Values: minimum direct gap, minimum optical phonon frequency and shear modulus of 7 crystals of three elements, obtained from GFN1-xTB calculations run in tblite 0.8.0.

| crystal | minimum direct gap (eV) | min. optical phonon at Γ (cm⁻¹) | shear modulus (GPa) |
|---|---|---|---|
| NaAg3I4 (P-43m) | 2.9 | 41 | 6.9 |
| Cu4Br3Cl (Pm-3m) | 1.8 | 50 | 23.0 |
| WMo4S10 (Cm) | 1.5 | 72 | 28.7 |
| B3PN2 (R32) | 2.2 | 22 | 39.1 |
| TiGe3C4 (P3m1) | 1.3 | 86 | 78.0 |
| ZrSi5C6 (P31m) | 1.4 | 149 | 86.5 |
| B6PN5 (R3) | 6.4 | 365 | 273.3 |

Of all entries, B6PN5 has the largest minimum direct gap, at 6.4 eV, while TiGe3C4 has the smallest, at 1.3 eV. In this table, minimum direct gap and minimum optical phonon frequency show no clear relation.